Crystals of space group P4/nmm: minimum optical phonon frequency, mean nearest-neighbour distance and maximum zone-centre phonon frequency without LO shift

We calculated the minimum optical phonon frequency, mean nearest-neighbour distance and maximum zone-centre phonon frequency without LO shift of 10 crystals of space group P4/nmm with PBEsol. The calculations used VASP. The table gives the results. The mean atomic mass is not a calculated result. It follows from the formula.

```
crystal  min. optical phonon at Γ (cm⁻¹)  mean atomic mass (u)  mean nearest-neighbour distance (Å)  max. phonon at Γ, no LO shift (cm⁻¹)
RuWN                                83.8                  99.6                                 2.30                                639.12
LaTeCl                              61.0                 100.7                                 3.07                                235.96
ZrSiTe                              85.0                  82.3                                 2.77                                329.85
ZrHfN2                             116.0                  74.4                                 2.24                                537.72
RbLiS                               75.0                  41.5                                 2.78                                391.76
BaAgTeF                             34.4                  97.9                                 2.75                                237.89
PtSO                              -358.6                  81.0                                 2.27                                424.82
LaFeSi                              98.2                  74.3                                 2.53                                390.81
PbBrCl                             -62.0                 107.5                                 2.90                                179.39
NaHgP                              -46.2                  84.9                                 2.79                                264.42
```

The mean nearest-neighbour distance is largest for LaTeCl, at 3.07 Å, and smallest for ZrHfN2, at 2.24 Å. A trend links the two properties. When the maximum zone-centre phonon frequency without LO shift is higher, the mean nearest-neighbour distance is usually smaller. An exception is RbLiS. Its maximum zone-centre phonon frequency without LO shift of 391.76 cm⁻¹ is higher than the 237.89 cm⁻¹ of BaAgTeF. Its mean nearest-neighbour distance of 2.78 Å is larger than the 2.75 Å of BaAgTeF.

Negative entries in the table denote imaginary phonon frequencies. These indicate that the structure is not stable in this form.